# Calculated work function and density of states near the Fermi level of films with (10-10) faces

The following table gives the work function and density of states near the Fermi level for 10 films with (10-10) faces. Every entry is the result of an LDA calculation performed with SIESTA. The atomic positions and cell shapes are those obtained by an earlier relaxation with r2SCAN.

| crystal | crystal structure | film | work function (eV) | DOS within 0.2 eV of the Fermi level (states/eV per atom) |
|---|---|---|---|---|
| ZrOs2(10-10) | P6_3/mmc | 4.5 Å | 3.62 | 1.289 |
| Ti6NO(10-10) | P-31c | 8.9 Å | 2.74 | 0.909 |
| YZrN2(10-10) | R-3m | 9.5 Å | 3.28 | 0.409 |
| MgZn2(10-10) | P6_3/mmc | 13.4 Å | 3.66 | 0.318 |
| VMoN2(10-10) | P-3m1 | 9.6 Å | 4.56 | 0.491 |
| Sc2Al(10-10) | P6_3/mmc | 4.2 Å | 3.04 | 1.507 |
| CaGa2(10-10) | P6_3/mmc | 15.3 Å | 4.51 | 0.495 |
| BaMg2(10-10) | P6_3/mmc | 5.7 Å | 1.21 | 0.838 |
| CaCdPb(10-10) | P-62m | 20.0 Å | 2.85 | 0.291 |
| HfTiN2(10-10) | P-3m1 | 8.9 Å | 3.76 | 0.390 |

The density of states near the Fermi level ranges from 0.291 states/eV per atom for CaCdPb(10-10) to 1.507 states/eV per atom for Sc2Al(10-10). I have looked for a pattern linking work function and density of states near the Fermi level in these data and found none that is clear. Similar work functions do not imply similar densities of states near the Fermi level, as ZrOs2(10-10) and MgZn2(10-10) show: 3.62 eV and 3.66 eV in work function, but 1.289 states/eV per atom and 0.318 states/eV per atom in density of states near the Fermi level.